The table contains 15 point defects in crystals that contain oxygen together with their maximum atomic spin moment and maximum gap near the Fermi level, which were calculated with r2SCAN in VASP 6.6.1.

```
crystal     crystal structure                               defect  max. spin moment of an atom (μB)  max. gap near the Fermi level (eV)
YVO4                 I4_1/amd           Sn-doped, cell of 36 atoms                             0.129                               3.314
Sr2HfSnO6                C2/m         Sr vacancy, cell of 29 atoms                             0.174                               4.854
SrBiClO2                 Cmcm                               25% Se                             0.338                               2.933
Zn4SiSnO8               F-43m            N-doped, cell of 56 atoms                             0.396                               1.371
MgO                 rock salt           Ga-doped, cell of 32 atoms                             0.400                               3.840
GeO2                     Pbcn            B-doped, cell of 24 atoms                             0.509                               2.004
ZnSiO3                    R3m                              8.33% N                             0.561                               1.200
MgV2O6                   Amm2            N-doped, cell of 36 atoms                             0.568                               0.836
LaScSi2O7                  C2                              7.14% N                             0.571                               2.532
TaPO5                    C2/c           Sn-doped, cell of 28 atoms                             0.695                               2.757
Sr2ZrTiO6                I4/m  Ti-on-Sr antisite, cell of 30 atoms                             0.921                               2.636
LiVPO5                   Pnma           Zn-doped, cell of 32 atoms                             1.304                               1.267
Cs4AgAu3O4               Fmm2           Co-doped, cell of 36 atoms                             1.906                               0.909
LiLa2FeO6                 R-3           Zr-doped, cell of 40 atoms                             2.473                               0.999
Ba2HfTiO6               Fm-3m           Fe-doped, cell of 40 atoms                             3.577                               0.668
```

The largest maximum atomic spin moment in the table was found for Fe-doped Ba2HfTiO6, at 3.577 μB, while the smallest maximum atomic spin moment was that of Sn-doped YVO4, at 0.129 μB. Crystals with a larger maximum atomic spin moment tended to have a smaller maximum gap near the Fermi level. Sn-doped TaPO5 and N-doped Zn4SiSnO8 went against this. With 0.695 μB, Sn-doped TaPO5 had a larger maximum atomic spin moment than N-doped Zn4SiSnO8, which had 0.396 μB. Even so, the maximum gap near the Fermi level of Sn-doped TaPO5, 2.757 eV, was larger than that of N-doped Zn4SiSnO8, 1.371 eV. With a maximum atomic spin moment of 0.396 μB, N-doped Zn4SiSnO8 was almost level with Ga-doped MgO, which had 0.400 μB. The maximum gap near the Fermi level of the two, however, was 1.371 eV and 3.840 eV, a clear difference.